For 7 crystals that contain tin, the band gap, effective hole mass and effective electron mass were computed with rev-vdW-DF2 using VASP, and the results are collected in the following table. The mean atomic mass in the table is not a calculated result but follows from the chemical formula.

```
crystal	band gap (eV)	mean atomic mass (u)	hole mass (mₑ)	electron mass (mₑ)
SnPb3O4 (I4mm)	0.93	101	2.9	0.322
Cd3SnBr8 (P-6m2)	1.42	91	1.5	0.360
Mg2SiSnSb4 (I-4)	0.56	85	0.1	0.056
HfSnSeS3 (P3m1)	0.43	79	0.3	0.430
SnS (Cmce)	0.65	75	0.2	0.290
GeSn3Se4S4 (P1)	1.13	73	0.5	0.219
GeSnS3 (P2_1/c)	1.27	58	0.8	0.829
```

The band gaps range from 0.43 eV for HfSnSeS3 to 1.42 eV for Cd3SnBr8. In general, the effective hole mass is larger where the band gap is larger. This does not hold for GeSnS3 compared with SnPb3O4. With a larger band gap, 1.27 eV versus 0.93 eV, GeSnS3 nonetheless has a smaller effective hole mass, 0.8 mₑ versus 2.9 mₑ.

No statement on the synthesis of these crystals is implied by the calculations, and a number of them are hypothetical.